# Results for point defects in crystals that contain zinc: defect formation energy and gap between filled and empty levels

For 15 point defects in crystals that contain zinc I calculated the defect formation energy and gap between filled and empty levels with PBE, using VASP 6.6.1, and the following table sets out the results.

```
crystal     crystal structure                                                                         defect  defect formation energy (eV)  gap between filled and empty levels (eV)
Zn5HgTeS5                P3m1                                      S vacancy (site 1 of 5), cell of 35 atoms                          3.47                                      0.00
MgZn5O6                    Cm                                              Zn interstitial, cell of 25 atoms                          3.63                                      0.37
Mg3Zn4CdO8                 Pm                                     Mg vacancy (site 3 of 3), cell of 31 atoms                          8.00                                      0.00
MgZnO2                   R-3m  Zn-on-Mg antisite, −1.6% biaxial strain in the (0001) plane, cell of 28 atoms                          2.91                                      2.21
MgZn4CdO6                  Cm                                     Zn vacancy (site 2 of 4), cell of 23 atoms                          5.45                                      0.00
ZnCr2O4              I4_1/amd                                                    O vacancy, cell of 27 atoms                          4.53                                      0.82
ZnAl6SiN8                  Pm                                      N vacancy (site 6 of 6), cell of 31 atoms                          5.91                                      0.25
ZnTe                    I-4m2          Te vacancy, −1.2% biaxial strain in the (001) plane, cell of 31 atoms                          1.95                                      1.47
Mg2Zn3S5                  R3m                                      S vacancy (site 1 of 5), cell of 29 atoms                          3.75                                      1.86
Mg5ZnO6                 P-6m2                                      O vacancy (site 1 of 4), cell of 35 atoms                          6.33                                      0.66
ZnSiH6                   Imma                                                   Si vacancy, cell of 31 atoms                         -0.19                                      1.45
Zn2Al3InO8                 Cm                                     Al vacancy (site 2 of 3), cell of 27 atoms                         10.84                                      0.00
MgZn3O4                  Pmm2                                            Zn-on-Mg antisite, cell of 32 atoms                          2.45                                      1.04
Mg6ZnS7                  R-3m                                      S vacancy (site 3 of 4), cell of 41 atoms                          4.13                                      0.50
ZnO                      Immm             O vacancy, −1% biaxial strain in the (110) plane, cell of 31 atoms                          3.87                                      1.26
```

At one end of the range in defect formation energy stands the Al vacancy in Zn2Al3InO8 with 10.84 eV, at the other the Si vacancy in ZnSiH6 with -0.19 eV. As a rough rule, the higher the defect formation energy, the smaller the gap between filled and empty levels, with some exceptions. Compare the O vacancy in Mg5ZnO6 and the S vacancy in Zn5HgTeS5. The defect formation energy is 6.33 eV for the O vacancy in Mg5ZnO6 and 3.47 eV for the S vacancy in Zn5HgTeS5, the gap between filled and empty levels 0.66 eV and 0.00 eV. Here the crystal with the higher defect formation energy has the larger gap between filled and empty levels, contrary to the trend. Likewise, the S vacancy in Mg2Zn3S5 has a higher defect formation energy than the Zn-on-Mg antisite in MgZn3O4, at 3.75 eV compared with 2.45 eV, while its gap between filled and empty levels, 1.86 eV, is larger than that of the Zn-on-Mg antisite in MgZn3O4, which is 1.04 eV.